Using PBE in VASP, we computed the outward shift of the neighbours and maximum shift of a host atom of 10 point defects in crystals that contain aluminium. The table summarizes what came out.

```
crystal      crystal structure                                                       defect  mean outward shift of neighbours (Å)  max. shift of a host atom (Å)
Al2Ga2InSb5                R3m            Al-on-Ga antisite (site 2 of 2), cell of 30 atoms                                 0.004                           0.01
TiAl3Ni2                 P-3m1                          Al-on-Ni antisite, cell of 24 atoms                                 0.060                           0.14
Al3Ga2InN6                  Cm                    N vacancy (site 3 of 6), cell of 23 atoms                                -0.038                           0.16
AlB5N6                    P31m                    B vacancy (site 2 of 2), cell of 35 atoms                                 0.133                           0.18
Sc3AlInN5                   Cm                   Sc vacancy (site 3 of 3), cell of 29 atoms                                 0.150                           0.20
AlIn2Sb3                 I-4m2                                 Al vacancy, cell of 29 atoms                                -0.235                           0.25
AlIn3As2P2                 R3m  In-on-As antisite (next to 1 Al and 3 In), cell of 32 atoms                                 0.123                           0.27
AlBSbAs                    R3m                           Al-on-B antisite, cell of 28 atoms                                 0.278                           0.28
Al3Ga2Sb4As                R3m            Sb-on-Al antisite (site 2 of 3), cell of 30 atoms                                 0.255                           0.32
AlIn3O6                     R3                   In vacancy (site 2 of 3), cell of 39 atoms                                 0.178                           0.38
```

Sorting by outward shift of the neighbours and by maximum shift of a host atom gives broadly similar orders, since crystals with a larger outward shift of the neighbours tend to have a larger maximum shift of a host atom. The Al-on-Ni antisite in TiAl3Ni2 and the Al vacancy in AlIn2Sb3 go against this tendency. The outward shift of the neighbours of the Al-on-Ni antisite in TiAl3Ni2 (0.060 Å) is larger than that of the Al vacancy in AlIn2Sb3 (-0.235 Å), yet its maximum shift of a host atom (0.14 Å) is smaller than the maximum shift of a host atom of the Al vacancy in AlIn2Sb3 (0.25 Å). The Sc vacancy in Sc3AlInN5 and the In-on-As antisite in AlIn3As2P2 are a further exception. The outward shift of the neighbours is larger for the Sc vacancy in Sc3AlInN5 (0.150 Å) than for the In-on-As antisite in AlIn3As2P2 (0.123 Å), but the maximum shift of a host atom does not follow, since 0.20 Å for the Sc vacancy in Sc3AlInN5 is smaller than 0.27 Å for the In-on-As antisite in AlIn3As2P2. Of the crystals listed, the Al-on-B antisite in AlBSbAs has the largest outward shift of the neighbours (0.278 Å) and the Al vacancy in AlIn2Sb3 has the smallest outward shift of the neighbours (-0.235 Å).